Computed values of volume per atom and formation energy for crystals of space group Pmm2

The following values of volume per atom and formation energy were computed for 8 crystals of space group Pmm2. All calculations were performed with PBE in VASP.

\begin{tabular}{lrr}
\hline
crystal & volume per atom (Å³) & formation energy (eV/atom) \\
\hline
Zr3SiO8 & 11.3 & -3.033 \\
TiWO5 & 13.5 & -2.418 \\
NbWCN & 10.8 & -0.634 \\
HfTiTa2Si4 & 16.3 & -0.343 \\
Y2ScZn8In & 19.1 & -0.312 \\
TbZnIn2Ni12 & 13.2 & -0.115 \\
TiCdSeC & 20.2 & -0.100 \\
Cu3Ag3GeSn & 16.4 & 0.077 \\
\hline
\end{tabular}

As a rule, though not without exceptions, the volume per atom is larger for those crystals whose formation energy is higher. An exception to this is found in TbZnIn2Ni12 and HfTiTa2Si4. The formation energy of TbZnIn2Ni12 is higher (−0.115 eV/atom against −0.343 eV/atom), yet its volume per atom is smaller, at 13.2 Å³ compared with 16.3 Å³. The volume per atom ranges from 10.8 Å³ for NbWCN to 20.2 Å³ for TiCdSeC.